# Crystals that contain zinc: density, band gap and volume per atom

Each of the 17 crystals that contain zinc in the table was calculated with PBE in the unnamed plane-wave code, and the table gives the resulting density, band gap and volume per atom.

```
crystal        structure  density (g/cm³)  band gap (eV)  volume per atom (Å³)
CaZnAsI              R3m              4.1           1.08                  31.5
Zn3Ga2Ag3           Pmm2              8.2           0.00                  16.7
Zn4TeS3            P-43m              4.5           1.23                  22.3
Zn3Be2Te3SeS          Pm              4.9           0.64                  23.8
Zn2Cd2GePbO8        Pmm2              6.9           0.15                  13.1
Zn3CdO4             P3m1              5.8           0.21                  13.4
ZnSnF6                Pm              4.5           1.76                  13.8
ZnSnO2             P-6m2              5.7           0.00                  15.8
ZnCdBi4             F222              8.3           0.00                  33.7
ZnCu                Pmma              8.2           0.00                  13.0
MnZn2Te3            Imm2              5.2           1.22                  30.0
Zn4Cd4TeSe3S4         Pm              4.9           0.42                  25.4
ZnCdSe2           Pmn2_1              5.3           0.70                  26.5
ZnCoPdPt            Pmm2             12.6           0.00                  14.0
ZnPb2TeSe2          Immm              7.6           0.00                  27.9
ZnHg2Te3            Imm2              6.9           0.00                  34.2
Zn4SeS3             P3m1              4.3           1.48                  21.0
```

As a rule, though not without exceptions, the band gap is smaller for crystals whose density is higher. A departure from this pattern is seen for Zn2Cd2GePbO8 and ZnSnO2. Their densities are 6.9 g/cm³ and 5.7 g/cm³, so Zn2Cd2GePbO8 has the higher density, but the band gaps are 0.15 eV and 0.00 eV, so the band gap of Zn2Cd2GePbO8 is larger. Of the crystals in the table, 4 contain sulfur. Their mean band gap is 0.94 eV, against 0.39 eV for the others. It should be kept in mind that these calculations say nothing about whether each crystal can actually be made. Some of them are known only on paper.